Densities of states near the Fermi level of crystals that contain antimony

Collected here are 6 crystals that contain antimony together with their densities of states near the Fermi level, as calculated in VASP with r2SCAN. Before these calculations, the structures were relaxed with rVV10, which is not the method used for the values themselves. The column with the mean atomic mass comes from the formula of each crystal, not from the calculations.

| crystal | structure | mean atomic mass (u) | DOS within 0.2 eV of the Fermi level (states/eV per atom) |
|---|---|---|---|
| ReSbBr | P-6m2 | 129.29 | 0.72 |
| GeSb2Se4 | R-3m | 90.29 | 0.22 |
| GaGe2SbTe5 | P3m1 | 108.30 | 0.29 |
| B2SbN | P-3m1 | 39.35 | 0.21 |
| GaInSbN | R3m | 80.08 | 0.24 |
| GaBSbN | R3m | 54.08 | 0.11 |

The density of states near the Fermi level and the mean atomic mass largely go together: a higher density of states near the Fermi level usually comes with a higher mean atomic mass. One exception is B2SbN, which has a higher density of states near the Fermi level than GaBSbN (0.21 states/eV per atom against 0.11 states/eV per atom) but a lower mean atomic mass (39.35 u against 54.08 u). A mean density of states near the Fermi level of 0.19 states/eV per atom belongs to the 3 crystals that contain nitrogen, and one of 0.41 states/eV per atom to all the others. At 0.72 states/eV per atom, the density of states near the Fermi level of ReSbBr is the highest in the table. At the other end stands GaBSbN, whose density of states near the Fermi level of 0.11 states/eV per atom is the lowest.